The volume per atom and minimum optical phonon frequency of crystals that contain sodium

The table lists the volume per atom and minimum optical phonon frequency of 11 crystals that contain sodium, calculated with SevenNet-l3i5+D3(BJ) in SevenNet. The mean atomic mass is not a calculated result but follows directly from the chemical formula.

```json
[
  {"crystal": "NaAgHI", "structure": "P4mm", "volume per atom (Å³)": 23.5, "min. optical phonon at Γ (cm⁻¹)": -732.08, "mean atomic mass (u)": 65},
  {"crystal": "KNaH2O2", "structure": "Pm", "volume per atom (Å³)": 13.3, "min. optical phonon at Γ (cm⁻¹)": -193.40, "mean atomic mass (u)": 16},
  {"crystal": "NaMg2Ta3O10", "structure": "P4/mmm", "volume per atom (Å³)": 14.0, "min. optical phonon at Γ (cm⁻¹)": -162.41, "mean atomic mass (u)": 48},
  {"crystal": "NaLaHf2O6", "structure": "I-42m", "volume per atom (Å³)": 13.3, "min. optical phonon at Γ (cm⁻¹)": -119.74, "mean atomic mass (u)": 61},
  {"crystal": "NaYSn2O6", "structure": "P4/mmm", "volume per atom (Å³)": 13.0, "min. optical phonon at Γ (cm⁻¹)": -117.81, "mean atomic mass (u)": 45},
  {"crystal": "Ba2NaTa3O10", "structure": "P4/mmm", "volume per atom (Å³)": 15.4, "min. optical phonon at Γ (cm⁻¹)": -95.45, "mean atomic mass (u)": 63},
  {"crystal": "RbNaTa2O6", "structure": "P4/mmm", "volume per atom (Å³)": 12.9, "min. optical phonon at Γ (cm⁻¹)": -53.53, "mean atomic mass (u)": 57},
  {"crystal": "NaLaSn2O6", "structure": "P4/mmm", "volume per atom (Å³)": 13.4, "min. optical phonon at Γ (cm⁻¹)": -48.70, "mean atomic mass (u)": 50},
  {"crystal": "RbNaHI", "structure": "P4mm", "volume per atom (Å³)": 33.2, "min. optical phonon at Γ (cm⁻¹)": 31.59, "mean atomic mass (u)": 59},
  {"crystal": "NaCuH2S2", "structure": "Pm", "volume per atom (Å³)": 15.2, "min. optical phonon at Γ (cm⁻¹)": 32.51, "mean atomic mass (u)": 25},
  {"crystal": "CsNaI2O8", "structure": "R-3m", "volume per atom (Å³)": 18.6, "min. optical phonon at Γ (cm⁻¹)": 42.62, "mean atomic mass (u)": 45}
]
```

Among the crystals listed, CsNaI2O8 has the highest minimum optical phonon frequency, at 42.62 cm⁻¹, and NaAgHI the lowest minimum optical phonon frequency, at −732.08 cm⁻¹. The table shows no clear relation between the mean atomic mass and the minimum optical phonon frequency.

In the table, negative phonon frequencies denote imaginary frequencies, which indicate that the structure is not stable in this form.